### Change in volume per atom, distance to the site's neighbours and substitution energy computed for point defects in crystals that contain hafnium

Below are change in volume per atom, distance to the site's neighbours and substitution energy of 9 point defects in crystals that contain hafnium. All values were calculated with SevenNet-0 using SevenNet.

```
crystal    crystal structure                      defect  change in volume (%)  mean distance to neighbours (Å)  substitution energy (eV)
Hf2Al4C5                R-3m  Ta-doped, cell of 33 atoms                 −0.69                            2.315                     0.592
Zr3HfO8                I-42m  Nb-doped, cell of 24 atoms                 −0.80                            1.979                     2.955
ZrHf3O8                 Pmm2  Si-doped, cell of 24 atoms                 −1.72                            1.692                     2.852
HfTaC2                P4/mmm   O-doped, cell of 32 atoms                  0.06                            2.387                    −2.878
Hf2CN                   C2/m  Ti-doped, cell of 32 atoms                 −0.94                            2.269                     0.357
Ba2ZrHfO6             P4/mmm  As-doped, cell of 30 atoms                  5.40                            2.565                     7.067
ZrHfO4                  Cmmm  Si-doped, cell of 24 atoms                 −4.72                            1.873                     4.137
Zr3HfN4                 Pmmm   O-doped, cell of 32 atoms                  0.28                            2.394                    −1.223
HfTiO4              P2_12_12  Ga-doped, cell of 24 atoms                  0.72                            2.039                     5.239
```

The distance to the site's neighbours ranges from 1.692 Å for Si-doped ZrHf3O8 to 2.565 Å for As-doped Ba2ZrHfO6. As a rule, the entries with larger distances to the site's neighbours also show larger changes in volume per atom. Ta-doped Hf2Al4C5 and Ga-doped HfTiO4 go against this: Ta-doped Hf2Al4C5 has the larger distance to the site's neighbours (2.315 Å against 2.039 Å), yet its change in volume per atom is smaller, −0.69 % against 0.72 %. For the remaining entries the mean distance to the site's neighbours is 2.341 Å, against 2.030 Å for the 5 that contain oxygen. The defects are neutral. Their energies are for atoms exchanged with the pure elements.